Crystals that contain silicon: volume per atom, minimum optical phonon frequency and maximum zone-centre phonon frequency without LO shift

The volume per atom, minimum optical phonon frequency and maximum zone-centre phonon frequency without LO shift of 15 crystals that contain silicon are given below. Each value is a calculated result. The calculations used Tersoff in LAMMPS 22 Jul 2025.

| crystal | structure | volume per atom (Å³) | min. optical phonon at Γ (cm⁻¹) | max. phonon at Γ, no LO shift (cm⁻¹) |
|---|---|---|---|---|
| SiO2 | I-42d | 15.937 | 140.1 | 1230.4 |
| Si5Ge | P2/m | 20.436 | 118.4 | 529.9 |
| Si5Ge | P-3m1 | 20.437 | 63.9 | 528.4 |
| Si3Ge | P2_1/m | 20.639 | 127.8 | 527.8 |
| Si3Ge | Pmn2_1 | 20.640 | 134.6 | 524.4 |
| Si3Ge | Pmc2_1 | 20.642 | 120.9 | 523.2 |
| Si3Ge | R3m | 20.641 | 144.3 | 517.7 |
| SiGe | P6_3/mmc | 21.280 | 76.7 | 502.2 |
| SiGe | Amm2 | 21.277 | 124.1 | 500.8 |
| Si3Ge5 | Pmm2 | 21.600 | 116.4 | 496.1 |
| SiGe | R3m | 21.274 | 170.5 | 493.8 |
| SiGe | P1 | 19.496 | 86.6 | 474.7 |
| SiGe2 | Imm2 | 21.711 | 141.2 | 443.0 |
| SiGe2 | I-4m2 | 21.711 | 136.6 | 440.7 |
| SiGe3 | P6_3mc | 21.936 | 73.7 | 427.1 |

Knowing the maximum zone-centre phonon frequency without LO shift does not help to predict the minimum optical phonon frequency for these crystals. SiGe (P6_3/mmc) and SiGe (Amm2) have nearly the same maximum zone-centre phonon frequency without LO shift, 502.2 cm⁻¹ and 500.8 cm⁻¹. Their minimum optical phonon frequency differs clearly, 76.7 cm⁻¹ against 124.1 cm⁻¹.